**Band gaps in crystals of space group P-4m2**

The band gaps shown here were calculated for 15 crystals of space group P-4m2 with PySCF at the HSE06 level. The geometries come from a prior relaxation with r2SCAN. The mean atomic mass needs no calculation, since it follows from each formula.

```
crystal,mean atomic mass (u),band gap (eV)
HfSnO4,60.2,3.29
GaAlP2,39.7,2.36
GaInAs2,83.6,0.41
InAgS2,71.7,0.93
Ga2SbAs,84.0,0.46
GaAl3N4,25.8,4.47
Al2SbAs,62.7,1.43
Hg2SeS,128.1,0.00
Cd2TeSe,107.8,1.04
In2SbAs,106.6,0.00
GaInSb2,107.0,0.15
Si3Ge,39.2,1.07
Pb2SeS,131.4,0.72
Ga2AsP,61.3,1.81
GaIn3N4,58.8,0.71
```

In general, the band gap decreases as the mean atomic mass increases, though not in every case. Compare Cd2TeSe and GaInAs2. With 107.8 u, the mean atomic mass of Cd2TeSe is higher than the 83.6 u of GaInAs2, yet its band gap, 1.04 eV, is larger than 0.41 eV. A mean band gap of 2.75 eV holds for the 3 crystals that contain aluminium. The rest average 0.88 eV. Down the group, the band gap decreases steadily: Al2SbAs 1.43 eV, Ga2SbAs 0.46 eV, In2SbAs 0.00 eV.